**Crystals of space group Cmc2_1: calculated minimum direct gap and mean nearest-neighbour distance**

Here are the minimum direct gap and mean nearest-neighbour distance I got for 9 crystals of space group Cmc2_1. All values were calculated in the unnamed code with r2SCAN.

```json
[
  {"crystal": "HC2N3", "minimum direct gap (eV)": 5.37, "mean nearest-neighbour distance (Å)": 1.309},
  {"crystal": "Hf2N2O", "minimum direct gap (eV)": 3.82, "mean nearest-neighbour distance (Å)": 1.978},
  {"crystal": "MgZrTiO5", "minimum direct gap (eV)": 3.82, "mean nearest-neighbour distance (Å)": 1.946},
  {"crystal": "Ga3PN2", "minimum direct gap (eV)": 2.28, "mean nearest-neighbour distance (Å)": 2.031},
  {"crystal": "Ga3AsN2", "minimum direct gap (eV)": 1.77, "mean nearest-neighbour distance (Å)": 2.050},
  {"crystal": "Cu2SiS3", "minimum direct gap (eV)": 1.77, "mean nearest-neighbour distance (Å)": 2.172},
  {"crystal": "Ga3SbN2", "minimum direct gap (eV)": 1.53, "mean nearest-neighbour distance (Å)": 2.098},
  {"crystal": "Cd3TeSe2", "minimum direct gap (eV)": 1.12, "mean nearest-neighbour distance (Å)": 2.690},
  {"crystal": "CdHg2SeS2", "minimum direct gap (eV)": 0.27, "mean nearest-neighbour distance (Å)": 2.570}
]
```

The mean nearest-neighbour distance and the minimum direct gap tended to move in opposite directions: where the mean nearest-neighbour distance was larger, the minimum direct gap was mostly smaller. One exception was Cu2SiS3: its mean nearest-neighbour distance was larger than that of Ga3SbN2 (2.172 Å against 2.098 Å), yet its minimum direct gap was larger (1.77 eV against 1.53 eV). Down one group, the mean nearest-neighbour distance increased at each step, as the series Ga3PN2 2.031 Å, Ga3AsN2 2.050 Å, Ga3SbN2 2.098 Å showed. The smallest mean nearest-neighbour distance belonged to HC2N3 (1.309 Å) and the largest mean nearest-neighbour distance to Cd3TeSe2 (2.690 Å).